**Calculated bulk modulus and band gap for crystals of space group Pmc2_1**

The table lists bulk modulus and band gap for 17 crystals of space group Pmc2_1. All values were calculated with PBEsol in the unnamed code.

| crystal | bulk modulus (GPa) | band gap (eV) |
|---|---|---|
| VCo2WSi2 | 256.9 | 0.00 |
| PtIrSi2 | 218.2 | 0.00 |
| Ti2SiC | 203.2 | 0.00 |
| Al4RuOs | 182.4 | 0.00 |
| NiIrGe2 | 172.8 | 0.00 |
| TiPdSi2 | 150.2 | 0.00 |
| Th2SiGe | 99.3 | 0.00 |
| GaInAsN | 95.7 | 0.00 |
| ZnBeS2 | 87.0 | 3.12 |
| GaAlP2 | 85.8 | 1.32 |
| HfTiO4 | 46.5 | 2.78 |
| ZrTiO4 | 42.4 | 2.80 |
| Ba2Cl3F | 36.3 | 4.92 |
| Na2SrCdSb2 | 31.5 | 0.20 |
| SrLi2CdSb2 | 30.9 | 0.42 |
| HfMoO5 | 23.1 | 0.56 |
| TiSiO4 | 15.4 | 3.75 |

The highest bulk modulus belongs to VCo2WSi2 (256.9 GPa), and the lowest bulk modulus to TiSiO4 (15.4 GPa). Crystals with a larger band gap tend to have a lower bulk modulus. One exception is ZnBeS2. Its band gap is larger than that of Na2SrCdSb2, 3.12 eV against 0.20 eV. Yet its bulk modulus is higher, 87.0 GPa against 31.5 GPa. Averaged over the 4 crystals that contain oxygen, the bulk modulus is 31.9 GPa. Over all other crystals it is 126.9 GPa.

PBEsol usually gives band gaps below the measured values.